Here I collect 7 point defects in crystals that contain sulfur together with their density of states near the Fermi level and maximum atomic spin moment. All values come from my own vdW-DF-C09 calculations in SIESTA. These values rest on structures that had already been relaxed, using PBE+D3(BJ) rather than the present method.

| crystal | crystal structure | defect | DOS within 0.4 eV of the Fermi level (states/eV per atom) | max. spin moment of an atom (μB) |
|---|---|---|---|---|
| TaWS4 | P-6m2 | V-doped, cell of 24 atoms | 0.35 | 0.0 |
| ZrNbMo2S8 | P3m1 | Fe-doped, cell of 36 atoms | 0.39 | 1.2 |
| VWS4 | P-6m2 | Nb-doped, cell of 24 atoms | 0.43 | 0.7 |
| VWSe2S2 | P3m1 | 12.5% As | 0.44 | 0.7 |
| TiWTe2S2 | P-6m2 | Sb-doped, cell of 24 atoms | 0.46 | 0.1 |
| ScVSe2S2 | P3m1 | Br-doped, cell of 24 atoms | 0.53 | 0.5 |
| NbVS4 | P-6m2 | Ti-doped, cell of 24 atoms | 0.59 | 0.9 |

I find the highest density of states near the Fermi level for Ti-doped NbVS4, at 0.59 states/eV per atom, and the lowest for V-doped TaWS4, at 0.35 states/eV per atom. Here density of states near the Fermi level and maximum atomic spin moment do not follow each other in any obvious way. The 4 crystals that contain vanadium have a mean density of states near the Fermi level of 0.50 states/eV per atom, the others one of 0.40 states/eV per atom.